Computed density of states near the Fermi level and net spin moment per atom for crystals of space group P4/mmm that contain platinum

We calculated the density of states near the Fermi level and net spin moment per atom of 6 crystals of space group P4/mmm that contain platinum with LDA (VWN) in FLEUR and list the results below. Before these calculations, the geometries were relaxed with PBE. The mean atomic mass is independent of the calculations, being determined by the formula.

| crystal | mean atomic mass (u) | DOS within 0.2 eV of the Fermi level (states/eV per atom) | net moment per atom (μB) |
|---|---|---|---|
| Al2CoPt | 76.99 | 0.5 | 0.2 |
| Sr2MnPtO6 | 52.13 | 0.6 | 0.3 |
| Sr2FePtO6 | 52.22 | 0.5 | 0.4 |
| Fe3Ni2Pt | 80.00 | 0.7 | 1.6 |
| Fe3Pd2Pt | 95.91 | 0.7 | 1.6 |
| Fe3Co2Pt | 80.08 | 0.8 | 2.0 |

No crystal in the table exceeds Fe3Co2Pt in net spin moment per atom, at 2.0 μB, and none falls below Al2CoPt, at 0.2 μB. Crystals with a larger net spin moment per atom tend to have a higher density of states near the Fermi level as well. The trend does not hold for Sr2FePtO6 relative to Sr2MnPtO6. The net spin moment per atom is larger for Sr2FePtO6 (0.4 μB) than for Sr2MnPtO6 (0.3 μB), while the density of states near the Fermi level is lower for Sr2FePtO6 (0.5 states/eV per atom) than for Sr2MnPtO6 (0.6 states/eV per atom).